# Crystals that contain zinc: band gap and bulk modulus

We calculated the band gap and bulk modulus of 7 crystals that contain zinc with r2SCAN, using the unnamed plane-wave code, and list them in the table. The column with the mean atomic mass comes from the formula of each crystal, not from the calculations.

```
crystal     structure  band gap (eV)  mean atomic mass (u)  bulk modulus (GPa)
ZnSnSb2         I-42d           0.17                   107                  48
ZnTe      zinc blende           1.78                    96                  50
ZnSnP2          I-42d           1.24                    62                  73
Ca2ZnN2        I4/mmm           1.01                    35                  87
ZnCdO2           P3m1           0.43                    52                 118
ZnO          P4_2/mnm           1.21                    41                 133
InGaZnO4          R3m           1.77                    45                 181
```

Knowing the band gap of one of these crystals tells us little about its bulk modulus. Of the crystals in the table, ZnTe has the largest band gap, at 1.78 eV, while ZnSnSb2 has the smallest, at 0.17 eV.